Here we look at 8 crystals of space group R-3m. Their mean nearest-neighbour distance, density, Fermi velocity and density of states near the Fermi level were calculated in CP2K with PBEsol, and the table below shows the results.

```json
[
  {"crystal": "AuPt", "mean nearest-neighbour distance (Å)": 2.8143, "density (g/cm³)": 20.360, "mean Fermi velocity (×10⁵ m/s)": 6.1, "DOS within 0.2 eV of the Fermi level (states/eV per atom)": 0.6},
  {"crystal": "Hf2HC", "mean nearest-neighbour distance (Å)": 2.2651, "density (g/cm³)": 12.852, "mean Fermi velocity (×10⁵ m/s)": 4.4, "DOS within 0.2 eV of the Fermi level (states/eV per atom)": 0.5},
  {"crystal": "TaNbC2", "mean nearest-neighbour distance (Å)": 2.2128, "density (g/cm³)": 11.300, "mean Fermi velocity (×10⁵ m/s)": 7.6, "DOS within 0.2 eV of the Fermi level (states/eV per atom)": 0.3},
  {"crystal": "ZrTaC2", "mean nearest-neighbour distance (Å)": 2.2492, "density (g/cm³)": 10.502, "mean Fermi velocity (×10⁵ m/s)": 7.5, "DOS within 0.2 eV of the Fermi level (states/eV per atom)": 0.3},
  {"crystal": "PtGeO2", "mean nearest-neighbour distance (Å)": 2.0344, "density (g/cm³)": 9.987, "mean Fermi velocity (×10⁵ m/s)": 4.7, "DOS within 0.2 eV of the Fermi level (states/eV per atom)": 0.4},
  {"crystal": "ZrNbC2", "mean nearest-neighbour distance (Å)": 2.2590, "density (g/cm³)": 7.328, "mean Fermi velocity (×10⁵ m/s)": 6.5, "DOS within 0.2 eV of the Fermi level (states/eV per atom)": 0.3},
  {"crystal": "ZrVC2", "mean nearest-neighbour distance (Å)": 2.1629, "density (g/cm³)": 6.483, "mean Fermi velocity (×10⁵ m/s)": 4.2, "DOS within 0.2 eV of the Fermi level (states/eV per atom)": 0.4},
  {"crystal": "LiCdO2", "mean nearest-neighbour distance (Å)": 2.2060, "density (g/cm³)": 5.723, "mean Fermi velocity (×10⁵ m/s)": 2.0, "DOS within 0.2 eV of the Fermi level (states/eV per atom)": 1.1}
]
```

Grouping the crystals gives the following means for the density of states near the Fermi level: 0.4 states/eV per atom for the 5 that contain carbon, and 0.7 states/eV per atom for the remainder. If you plot the density of states near the Fermi level against the Fermi velocity, most points follow a falling trend, so a higher Fermi velocity usually means a lower density of states near the Fermi level. Not every pair follows the trend. Compare AuPt and ZrVC2: the Fermi velocity is 6.1 ×10⁵ m/s for AuPt and 4.2 ×10⁵ m/s for ZrVC2, while the density of states near the Fermi level is 0.6 states/eV per atom and 0.4 states/eV per atom, so here the density of states near the Fermi level is higher for the crystal whose Fermi velocity is higher.